These 11 crystals that contain palladium are listed with their volumes per atom, which we calculated with PBE in VASP 6.6.1. The formula alone gives the mean atomic mass. It does not depend on the calculations.

| crystal | structure | volume per atom (Å³) | mean atomic mass (u) |
|---|---|---|---|
| In4Pd | Ccce | 24.72 | 113.14 |
| PdPtSi | P-43m | 15.72 | 109.86 |
| TiPd5 | F-43m | 16.10 | 96.66 |
| Ni9PdPt2 | Cmmm | 12.17 | 85.40 |
| VPdSi2 | Pmc2_1 | 14.46 | 53.38 |
| NiPdGe2 | P2_1/m | 15.20 | 77.59 |
| TiTaPd2Si4 | Pm | 15.34 | 69.25 |
| Pd2BiAsBr2 | P2_1 | 25.79 | 109.42 |
| Pd4C | Pm-3m | 14.02 | 87.54 |
| PdPt3Si2Ge2 | Pm | 16.07 | 111.64 |
| NiPdGe2 | Pmm2 | 14.86 | 77.59 |

Crystals with a higher mean atomic mass tend to have a larger volume per atom as well, though not in every case. Pd4C breaks this: its mean atomic mass is higher than that of TiTaPd2Si4, 87.54 u against 69.25 u, yet its volume per atom is smaller, 14.02 Å³ against 15.34 Å³. Compare PdPtSi with TiPd5 as well. The mean atomic mass is higher for PdPtSi, 109.86 u against 96.66 u, yet the volume per atom of PdPtSi is smaller: 15.72 Å³ against 16.10 Å³ for TiPd5. The largest volume per atom belongs to Pd2BiAsBr2, at 25.79 Å³, and the smallest volume per atom to Ni9PdPt2, at 12.17 Å³.